**Band gaps of crystals of space group Cm that contain boron**

For 7 crystals of space group Cm that contain boron, the table gives the band gaps. These values come from calculations with LDA, carried out in Quantum ESPRESSO. Before these calculations, the structures had been relaxed with a different method, r2SCAN. Unlike the other columns, the mean atomic mass needs no calculation beyond the chemical formula.

| crystal | mean atomic mass (u) | band gap (eV) |
|---|---|---|
| Ta3V3B8 | 55.9 | 0.0 |
| ScAl2B5As8 | 47.0 | 0.2 |
| ScAl2B5P8 | 25.0 | 0.3 |
| AlIn3B2N6 | 39.8 | 0.8 |
| B6AsP5 | 24.6 | 1.1 |
| AlBN2 | 16.5 | 2.1 |
| ScAl2B5N8 | 16.6 | 2.2 |

No crystal in the table exceeds ScAl2B5N8 in band gap, which reaches 2.2 eV there, and none falls below Ta3V3B8, at 0.0 eV. As a rule, though not a strict one, the crystals with a higher mean atomic mass are those with a smaller band gap. AlIn3B2N6 does not fit this tendency: its mean atomic mass is higher than that of ScAl2B5P8 (39.8 u against 25.0 u), yet its band gap is larger (0.8 eV against 0.3 eV). If we change only one element and move it down its group, the band gap falls at each step: ScAl2B5N8 2.2 eV, ScAl2B5P8 0.3 eV, ScAl2B5As8 0.2 eV.

A calculation of this kind does not establish that each crystal can be made, and some of these are known only on paper.